The table below collects the minimum direct gaps for 14 crystals that contain aluminium, computed with HSE06 in VASP. One thing to keep in mind is that the structures were relaxed beforehand with a different method, PBE+D3(BJ). Keep in mind that the mean atomic mass is not an output of the calculations, because the formula fixes it.

```json
[
  {"crystal": "ZnAl2P2I2", "structure": "Fmm2", "mean atomic mass (u)": 62.16, "minimum direct gap (eV)": 2.08},
  {"crystal": "AlCuBr2Cl2", "structure": "Cm", "mean atomic mass (u)": 53.54, "minimum direct gap (eV)": 3.18},
  {"crystal": "Al4TeSe2S", "structure": "P3m1", "mean atomic mass (u)": 53.19, "minimum direct gap (eV)": 2.15},
  {"crystal": "AlInPCl", "structure": "R3m", "mean atomic mass (u)": 52.06, "minimum direct gap (eV)": 1.76},
  {"crystal": "NbAlBr2N2", "structure": "Pm", "mean atomic mass (u)": 51.28, "minimum direct gap (eV)": 2.99},
  {"crystal": "K2Al2Se3S", "structure": "P3m1", "mean atomic mass (u)": 50.14, "minimum direct gap (eV)": 0.66},
  {"crystal": "Na2Al2Se3S", "structure": "P3m1", "mean atomic mass (u)": 46.11, "minimum direct gap (eV)": 0.70},
  {"crystal": "Al2SeS", "structure": "P6_3mc", "mean atomic mass (u)": 41.25, "minimum direct gap (eV)": 3.14},
  {"crystal": "ZnAl2SnO6", "structure": "P-3m1", "mean atomic mass (u)": 33.40, "minimum direct gap (eV)": 0.25},
  {"crystal": "AlGaO3", "structure": "R3m", "mean atomic mass (u)": 28.94, "minimum direct gap (eV)": 3.61},
  {"crystal": "AlCuF4", "structure": "Cmmm", "mean atomic mass (u)": 27.75, "minimum direct gap (eV)": 2.96},
  {"crystal": "AlB5P6", "structure": "P-6m2", "mean atomic mass (u)": 22.24, "minimum direct gap (eV)": 1.13},
  {"crystal": "AlBPN", "structure": "P-6m2", "mean atomic mass (u)": 20.69, "minimum direct gap (eV)": 1.59},
  {"crystal": "AlB3N4", "structure": "P-6m2", "mean atomic mass (u)": 14.43, "minimum direct gap (eV)": 3.85}
]
```

Sorting these crystals by minimum direct gap tells us nothing clear about their mean atomic mass. Of all the crystals here, AlB3N4 gives the largest minimum direct gap, 3.85 eV, and ZnAl2SnO6 the smallest minimum direct gap, 0.25 eV. Here the calculations say nothing about whether each crystal can be made. Some of them exist only on paper.